Computed density and volume per atom of selected crystals that contain silicon

For 8 crystals that contain silicon, the density and volume per atom were calculated in CP2K with PBE. The results are tabulated here. Mean atomic mass: from the formula, not computed.

| crystal | structure | density (g/cm³) | mean atomic mass (u) | volume per atom (Å³) |
|---|---|---|---|---|
| SnGeSiC | P3m1 | 5.006 | 57.9 | 19.19 |
| Si4GeC | P-1 | 3.191 | 32.8 | 17.08 |
| SiO2 | Pna2_1 | 2.180 | 20.0 | 15.26 |
| TaSi2C3 | Imm2 | 6.500 | 45.5 | 11.63 |
| Si3Ge2C5 | R3m | 4.302 | 29.0 | 11.18 |
| Nb4ZnAl6Ag2Si3 | Pmm2 | 5.829 | 56.2 | 16.00 |
| SiGeSn2O8 | Immm | 5.952 | 38.8 | 10.84 |
| Pd4SiGe3 | Pm | 8.484 | 84.0 | 16.43 |

Where the density is higher, the mean atomic mass is usually higher too. TaSi2C3 runs against this: its density is higher than that of SnGeSiC (6.500 g/cm³ against 5.006 g/cm³), yet its mean atomic mass is lower (45.5 u against 57.9 u).

Density is mean atomic mass over volume per atom. For SnGeSiC the mass is larger, but the volume per atom is 19.19 Å³ against 11.63 Å³ for TaSi2C3, so SnGeSiC comes out less dense. Range of the density: from 2.180 g/cm³ for SiO2 to 8.484 g/cm³ for Pd4SiGe3.